All entries are calculated values: the substitution energy and gap between filled and empty levels of 6 germanium-doped crystals that contain sulfur, computed with r2SCAN using GPAW 26.7.0.

```
crystal  crystal structure                      defect  substitution energy (eV)  gap between filled and empty levels (eV)
ZnS            zinc blende  Ge-doped, cell of 32 atoms                     2.767                                     1.710
Pb6SeS5               P2/m  Ge-doped, cell of 24 atoms                     1.136                                     0.692
Al2CdS4                I-4  Ge-doped, cell of 35 atoms                     3.424                                     0.342
CuInS2               I-42d  Ge-doped, cell of 32 atoms                     2.704                                     0.000
BeS            zinc blende  Ge-doped, cell of 54 atoms                     5.946                                     0.000
CuBS2                I-42d  Ge-doped, cell of 32 atoms                     2.002                                     0.000
```

A comparison of the substitution energy and gap between filled and empty levels columns reveals no consistent trend. The highest substitution energy in the table belongs to Ge-doped BeS (5.946 eV), the lowest substitution energy to Ge-doped Pb6SeS5 (1.136 eV).